The table below lists the minimum direct gaps of 7 crystals of space group Pmmn, calculated with AM05 in SIESTA. All structures used here had first been relaxed with PBEsol. Unlike the other columns, the mean atomic mass comes from the formula alone and not from the calculations.

| crystal | minimum direct gap (eV) | mean atomic mass (u) |
|---|---|---|
| Ta2O5 | 2.6 | 63.13 |
| HfSnO4 | 1.8 | 60.20 |
| ZrHfO4 | 4.1 | 55.62 |
| HfGeO4 | 1.1 | 52.52 |
| HfTiO4 | 2.3 | 48.39 |
| Nb2O5 | 2.8 | 37.97 |
| V2O5 | 2.0 | 25.98 |

Of all entries, HfGeO4 has the smallest minimum direct gap at 1.1 eV, and ZrHfO4 the largest at 4.1 eV. No clear connection between the minimum direct gap and the mean atomic mass can be seen among these crystals. For V2O5 2.0 eV, Nb2O5 2.8 eV, Ta2O5 2.6 eV, where a single element moves down its group, the minimum direct gap goes up at some steps and down at others.